The electron affinity, ionisation energy and minimum direct gap of 6 films that contain rubidium were calculated with SCAN in VASP, and the results are collected in the following table. The calculations were performed on structures relaxed beforehand with PBEsol.

```
crystal	crystal structure	film	electron affinity (eV)	ionisation energy (eV)	minimum direct gap (eV)
RbNaLi2O2(100)	Pmn2_1	3.4 Å	1.1	2.949	1.904
Rb2S(010)	Pnma	10.1 Å	0.9	2.956	2.023
RbLiSe(100)	P4/nmm	6.8 Å	1.8	4.165	2.490
RbGeCl3(100)	P2_1/m	21.9 Å	2.0	6.071	4.075
RbBr(001)	rock salt	10.2 Å	1.1	6.122	4.979
Rb2PdCl6(111)	Fm-3m	11.4 Å	5.4	7.035	1.679
```

No clear relation between electron affinity and minimum direct gap is apparent in this table. With 4.979 eV, RbBr(001) has the largest minimum direct gap of all entries, whereas the minimum direct gap of Rb2PdCl6(111), 1.679 eV, is the smallest.